### Calculated elastic constant C33, elastic constant C12 and shear modulus of crystals that contain potassium

The table lists the elastic constant C33, elastic constant C12 and shear modulus of 18 crystals that contain potassium, calculated with MACE-MPA-0+D3(BJ) in MACE 0.3.16.

```
crystal	C33 (GPa)	C12 (GPa)	shear modulus (GPa)
K2PtI4 (P4/mmm)	14.9	3.57	7
KGdTeSe (R3m)	49.6	15.45	21
K4NiPtH4 (P4/mmm)	34.2	17.55	9
RbKSn2O3 (R-3m)	34.3	20.58	18
K4IrO4 (I4/m)	88.2	22.28	14
KBiS2 (R-3m)	55.5	23.34	24
KYS2 (R-3m)	74.8	23.71	30
KSbS2 (R-3m)	58.2	28.07	21
K2Hg2SbAs (P-6m2)	22.7	39.96	15
KYSi2O6 (I-42m)	328.7	41.05	161
K2Hg2SbP (P-6m2)	22.2	44.68	16
KLaAu4O8 (I-4)	228.8	59.26	35
KLaSn2O6 (P4/mmm)	299.5	77.63	86
K3TaSb2O9 (P-3m1)	285.1	79.67	111
KLaHfSnO6 (P4/mmm)	320.4	79.68	89
KTiCuN2 (P-4m2)	137.8	80.51	18
KLaHf2O6 (P4/mmm)	356.3	84.75	92
KScTi2O6 (P4/mmm)	421.3	124.54	70
```

No crystal in the table exceeds the shear modulus of KYSi2O6, which is 161 GPa. None falls below that of K2PtI4, which is 7 GPa. Crystals with a higher shear modulus tend to have a higher elastic constant C33 as well. Compare KGdTeSe and K4IrO4. The shear modulus is higher for KGdTeSe (21 GPa) than for K4IrO4 (14 GPa), while the elastic constant C33 is lower for KGdTeSe (49.6 GPa) than for K4IrO4 (88.2 GPa). A further exception is K3TaSb2O9, which has a higher shear modulus than KScTi2O6 (111 GPa against 70 GPa), yet its elastic constant C33 is lower: 285.1 GPa against 421.3 GPa. Averaged over the 9 crystals that contain oxygen, the shear modulus is 75 GPa. The remaining crystals average 18 GPa.

These calculations leave open whether every crystal listed can be made. Some are known only on paper.